Debye temperature and longitudinal speed of sound of crystals of four elements

For 11 crystals of four elements, the Debye temperature and longitudinal speed of sound below were computed with SevenNet-0+D3(BJ) using SevenNet 0.13.0.

| crystal | structure | elastic Debye temperature (K) | longitudinal speed of sound (km/s) |
|---|---|---|---|
| KNa4AgSb2 | R-3m | 133.9 | 2.8 |
| NaMgHI2 | P2/m | 201.8 | 3.4 |
| Na3AlSiSe | Ima2 | 236.3 | 4.2 |
| Be2HgSeS2 | Imm2 | 293.5 | 4.3 |
| HfSnPb2O6 | C2/m | 370.3 | 5.1 |
| Zn2GeSnO6 | R3 | 374.7 | 5.8 |
| Hf2TiSnO8 | Immm | 497.4 | 6.5 |
| AlGa3In2N6 | P31m | 510.5 | 6.7 |
| LaY3Zr4O14 | R-3m | 526.8 | 7.0 |
| Zr2HfSiO8 | C2/m | 556.4 | 7.2 |
| Al2Ga3InN6 | P31m | 593.4 | 7.4 |

The longitudinal speed of sound is highest for Al2Ga3InN6, at 7.4 km/s, and lowest for KNa4AgSb2, at 2.8 km/s. Every crystal holds the same rank in longitudinal speed of sound as in Debye temperature. The 3 crystals that contain sodium have a mean longitudinal speed of sound of 3.5 km/s, the others one of 6.2 km/s.